The numbers below are calculated, not measured. They give defect formation energy, outward shift of the neighbours and maximum shift of a host atom for 11 point defects in crystals that contain germanium, from MACE-MPA-0+D3(BJ) runs in MACE 0.3.16.

| crystal | crystal structure | defect | defect formation energy (eV) | mean outward shift of neighbours (Å) | max. shift of a host atom (Å) |
|---|---|---|---|---|---|
| GeSeS | – | S vacancy, sheet, cell of 35 atoms | 0.92 | 0.27 | 0.28 |
| GeSn2Se4S2 | – | Sn-on-Se antisite (site 3 of 4), sheet, cell of 27 atoms | 0.30 | 0.18 | 0.80 |
| Ge3Sn3N8 | R-3m | Sn vacancy, cell of 27 atoms | 5.96 | 0.08 | 0.31 |
| SiGeSn2O8 | I-4 | Sn vacancy (8-fold site), cell of 23 atoms | 11.23 | 0.08 | 0.25 |
| Si3Ge3N8 | Pm | Si vacancy (site 2 of 3), cell of 27 atoms | 11.67 | 0.04 | 0.16 |
| Si6GeC5 | P31m | Si vacancy (site 1 of 3), cell of 35 atoms | 1.32 | 0.04 | 1.66 |
| Zr3Ge3N8 | R-3m | Zr vacancy (4-fold site), cell of 27 atoms | 8.38 | 0.03 | 0.23 |
| Si2GeN4 | Pm | Ge vacancy (site 1 of 2), cell of 41 atoms | 9.23 | −0.02 | 0.15 |
| SiGe5N8 | I-4 | N vacancy (next to 3 Ge), cell of 27 atoms | 1.96 | −0.10 | 0.13 |
| SiGeO4 | C222_1 | Si-on-Ge antisite, cell of 24 atoms | −3.57 | −0.12 | 0.14 |
| SiGeN2O | Cm | O vacancy (next to 2 Si), cell of 29 atoms | 6.11 | −0.25 | 0.25 |

The maximum shift of a host atom ranges from 0.13 Å for the N vacancy in SiGe5N8 to 1.66 Å for the Si vacancy in Si6GeC5. If you sort by maximum shift of a host atom, the outward shift of the neighbours mostly rises along with it. A larger maximum shift of a host atom tends to mean a larger outward shift of the neighbours. The S vacancy in GeSeS and the Si vacancy in Si6GeC5 are a counterexample. With 1.66 Å against 0.28 Å, the Si vacancy in Si6GeC5 has the larger maximum shift of a host atom. But its outward shift of the neighbours is smaller: 0.04 Å, against 0.27 Å for the S vacancy in GeSeS. There is a further exception in the O vacancy in SiGeN2O and the Ge vacancy in Si2GeN4. The O vacancy in SiGeN2O has the larger maximum shift of a host atom (0.25 Å against 0.15 Å), but its outward shift of the neighbours of −0.25 Å is smaller than the −0.02 Å of the Ge vacancy in Si2GeN4. Group the crystals by whether they contain nitrogen. The 6 that do have a mean maximum shift of a host atom of 0.21 Å. The others come to 0.63 Å. The defects are neutral. Their energies are for atoms exchanged with the pure elements.